Degree of spin polarisation near the Fermi level, maximum atomic spin moment and Fermi velocity for crystals of the Cu3Au type: calculated values

Listed below are 6 crystals of the Cu3Au type with their degree of spin polarisation near the Fermi level, maximum atomic spin moment and Fermi velocity. All values were calculated with PW91 in SIESTA. The calculations were done on structures that had previously been relaxed with PBEsol.

\begin{tabular}{lrrr}
\hline
crystal & degree of spin polarisation (\%) & max. spin moment of an atom (μB) & mean Fermi velocity (×10⁵ m/s) \\
\hline
GaNi3 & 48.0 & 0.275 & 2.5 \\
AlNi3 & 47.4 & 0.258 & 2.5 \\
MnNi3 & 5.9 & 3.220 & 2.5 \\
FePd3 & 43.4 & 3.364 & 3.3 \\
Fe3Pt & 59.5 & 2.687 & 3.1 \\
MnPt3 & 21.7 & 3.744 & 4.3 \\
\hline
\end{tabular}

The maximum atomic spin moment ranges from 0.258 μB for AlNi3 to 3.744 μB for MnPt3. A tendency can be seen for the Fermi velocity to be higher where the maximum atomic spin moment is larger. This does not hold for MnNi3 and Fe3Pt. The maximum atomic spin moment of MnNi3 is larger (3.220 μB against 2.687 μB), but its Fermi velocity is lower, at 2.5 ×10⁵ m/s against 3.1 ×10⁵ m/s. A mean maximum atomic spin moment of 1.251 μB is found for the 3 crystals that contain nickel, compared with 3.265 μB for the rest.